The table below lists work function and density of states near the Fermi level for 15 films with (111) faces, calculated with PBE in VASP. Structural relaxation was done separately, with PBEsol, before these runs.

| crystal | crystal structure | film | work function (eV) | DOS within 0.2 eV of the Fermi level (states/eV per atom) |
|---|---|---|---|---|
| La3Mg(111) | Cu3Au type | 5.8 Å | 3.111 | 1.523 |
| Ta(111) | bcc | 10.4 Å | 3.868 | 1.087 |
| TiZn3(111) | Cu3Au type | 6.7 Å | 3.918 | 0.908 |
| Al3Cu(111) | Cu3Au type | 11.2 Å | 3.942 | 0.380 |
| Ag2Mo9(111) | – | 10 Å, Ag at the surface | 4.117 | 0.907 |
| Ni3Cu2Si4(111) | – | 9 Å, Cu at the surface | 4.212 | 0.379 |
| Al3Co(111) | Cu3Au type | 6.5 Å | 4.366 | 0.651 |
| NiMo3(111) | Cu3Au type | 4.4 Å | 4.516 | 1.103 |
| NiSi2(111) | fluorite | 18.7 Å | 4.534 | 0.313 |
| Fe3Ge(111) | – | 8 Å, Fe at the surface | 4.656 | 0.666 |
| Mn3Ge(111) | Cu3Au type | 4.1 Å | 4.703 | 0.917 |
| MnNi3(111) | Cu3Au type | 4.0 Å | 4.754 | 1.110 |
| Co3Mo(111) | Cu3Au type | 6.1 Å | 5.019 | 1.270 |
| CoSi2(111) | fluorite | 15.3 Å | 5.078 | 0.470 |
| TiPt3(111) | Cu3Au type | 11.3 Å | 5.207 | 0.449 |

TiPt3(111) has the largest work function, 5.207 eV, and La3Mg(111) the smallest, 3.111 eV. Density of states near the Fermi level does not follow work function in any clear way across this table.